**Comparison of Young's modulus, elastic constant C44 and mean nearest-neighbour distance across crystals of space group P-6m2**

The table below lists the Young's modulus, elastic constant C44 and mean nearest-neighbour distance of 10 crystals of space group P-6m2, all calculated with PBEsol in the unnamed plane-wave code.

| crystal | Young's modulus (GPa) | C44 (GPa) | mean nearest-neighbour distance (Å) |
|---|---|---|---|
| Nb2P3 | 212.7 | 102 | 2.358 |
| BaAs | 42.9 | 17 | 2.965 |
| Y2Sc2Si3 | 62.4 | 25 | 2.622 |
| Mo2AlC | 324.5 | 168 | 2.307 |
| Zr2HfNbN4 | 408.2 | 133 | 2.232 |
| SrCdGe | 66.6 | 22 | 2.895 |
| Sc2AgAuO4 | 114.1 | 15 | 2.056 |
| TaCo6W | 382.3 | 132 | 2.455 |
| TiW2CN2 | 647.9 | 252 | 2.153 |
| InAg2Au | 73.0 | 33 | 2.870 |

In this set, Sc2AgAuO4 has the smallest mean nearest-neighbour distance, at 2.056 Å, and BaAs the largest mean nearest-neighbour distance, at 2.965 Å. There is a general tendency here: where the Young's modulus is higher, the mean nearest-neighbour distance is usually smaller. One exception is TaCo6W against Sc2AgAuO4: TaCo6W has the higher Young's modulus (382.3 GPa against 114.1 GPa), yet its mean nearest-neighbour distance is larger, at 2.455 Å compared with 2.056 Å.